**Bulk modulus, lattice parameter a, minimum optical phonon frequency and maximum zone-centre phonon frequency without LO shift of crystals of space group P-3m1 that contain phosphorus**

For 13 crystals of space group P-3m1 that contain phosphorus we computed the bulk modulus, lattice parameter a, minimum optical phonon frequency and maximum zone-centre phonon frequency without LO shift with PET-MAD-S 1.6 in UPET, and the results are collected in the table.

```
crystal     bulk modulus (GPa)  a (Å)  min. optical phonon at Γ (cm⁻¹)  max. phonon at Γ, no LO shift (cm⁻¹)
V3WP4                      188  3.154                              110                                   455
ScTaP2                     129  3.655                              105                                   435
P3Se2S                      85  3.731                               89                                   253
AlIn2AsP2                   82  3.791                               81                                   273
GaIn2AsP2                   76  3.814                               57                                   253
Be2PbP2                     72  3.706                               41                                   485
AlIn2SbP2                   71  3.809                               56                                   272
SrCaCu2P2                   70  4.052                               97                                   267
Mg3P2                       66  4.145                              162                                   346
BaCaGa4P4                   62  3.896                               57                                   355
Ag3Bi2PSe6                  61  4.031                             −189                                   252
BaSrMg4P4                   52  4.331                               69                                   365
CaPb2P2                     33  4.107                               42                                   281
```

Sorted from the highest bulk modulus to the lowest bulk modulus, the list starts with V3WP4 at 188 GPa and ends with CaPb2P2 at 33 GPa. A lower bulk modulus is usually found in the crystals with a larger lattice parameter a, although not in every case. An example that breaks the trend is AlIn2AsP2, which has a larger lattice parameter a than Be2PbP2 (3.791 Å and 3.706 Å) but a bulk modulus that is higher (82 GPa and 72 GPa).

When reading the phonon frequencies below, treat any negative entry as an imaginary frequency, which tells us that the structure is not stable as it stands. A word of caution: whether each of these crystals can be made is not something these calculations show. Some exist only on paper.